## The net spin moment per atom and formation energy of crystals that contain silicon

The table below lists the net spin moment per atom and formation energy of 10 crystals that contain silicon, calculated with PBE in VASP 6.6.1.

| crystal | structure | net moment per atom (μB) | formation energy (eV/atom) |
|---|---|---|---|
| ZrCoSi | Pnma | 0.000 | -0.87 |
| CrCoSi6As6 | P2_1 | 0.214 | -0.07 |
| Sc2V2SiGe | P4mm | 0.148 | -0.63 |
| Cr3SiO8 | Pmmm | 0.500 | -2.06 |
| CaCrSi | P6_3/mmc | 0.000 | -0.01 |
| Ti2Fe12Ni9Si6 | Fm-3m | 0.784 | -0.20 |
| Hf4CrSi | P4/mcc | 0.000 | -0.27 |
| VMn2Si2P10 | C2/c | 0.116 | -0.28 |
| MnHgSi | half-Heusler | 1.481 | 0.57 |
| Mg3Al9CoSi5 | P-62m | 0.000 | -0.13 |

The highest formation energy in the table belongs to MnHgSi, at 0.57 eV/atom, while the lowest is that of Cr3SiO8, at -2.06 eV/atom. There is no evident relation in this table between the formation energy of a crystal and its net spin moment per atom.